Worked example: minimum direct gap and ionisation energy of films that contain aluminium

Here we look at 18 films that contain aluminium. Their minimum direct gap and ionisation energy, given in the table, come from calculations with PBEsol carried out in SIESTA 5.4.2.

\begin{tabular}{lrrrr}
\hline
crystal & crystal structure & film & minimum direct gap (eV) & ionisation energy (eV) \\
\hline
Al2GaAs2P(11-20) & P3m1 & 5.9 Å & 0.39 & 5.264 \\
Al2Ga3P5(11-20) & R3m & 5.8 Å & 0.41 & 5.384 \\
AlGa4As5(100) & Imm2 & 6.0 Å & 0.51 & 5.058 \\
Sc3AlN4(010) & C2/m & 7.7 Å & 0.54 & 3.186 \\
AlGaAsN(11-20) & P3m1 & 7.1 Å & 0.57 & 4.913 \\
BaAlAgH6(110) & F-43m & 10.8 Å & 0.72 & 4.275 \\
InAlSb2(11-20) & R3m & 8.9 Å & 1.07 & 4.662 \\
AlSb(11-20) & – & 11 Å, Sb at the surface & 1.33 & 4.889 \\
Al5Sb3As2(11-20) & – & 11 Å, As at the surface & 1.34 & 5.171 \\
GaAlP2(010) & Pmc2\_1 & 13.3 Å & 1.56 & 5.363 \\
Al3InN4(11-20) & P3m1 & 6.4 Å & 1.59 & 5.457 \\
AlGa2SbAs2(11-20) & P3m1 & 4.1 Å & 1.63 & 5.122 \\
AlGa2AsP2(100) & I-4m2 & 7.8 Å & 1.63 & 5.174 \\
AlP(10-10) & wurtzite & 6.7 Å & 2.02 & 5.662 \\
AlPS4(100) & I-4 & 8.3 Å & 2.07 & 6.268 \\
AlGa2P3(100) & I-4m2 & 3.9 Å & 2.11 & 5.660 \\
GaAlN2(010) & Pmc2\_1 & 5.4 Å & 2.64 & 5.849 \\
Al2O3(100) & C2/m & 11.5 Å & 4.47 & 7.051 \\
\hline
\end{tabular}

Broadly speaking, the crystals with a higher ionisation energy are also those with a larger minimum direct gap, though the link is a tendency rather than a rule. A case that runs against it is Al2GaAs2P(11-20), whose ionisation energy of 5.264 eV exceeds the 4.662 eV of InAlSb2(11-20), while its minimum direct gap of 0.39 eV is smaller than the value for InAlSb2(11-20), 1.07 eV. Likewise, Al2Ga3P5(11-20) has a higher ionisation energy than AlSb(11-20) (5.384 eV versus 4.889 eV), but its minimum direct gap is smaller, with 0.41 eV for Al2Ga3P5(11-20) compared with 1.33 eV for AlSb(11-20).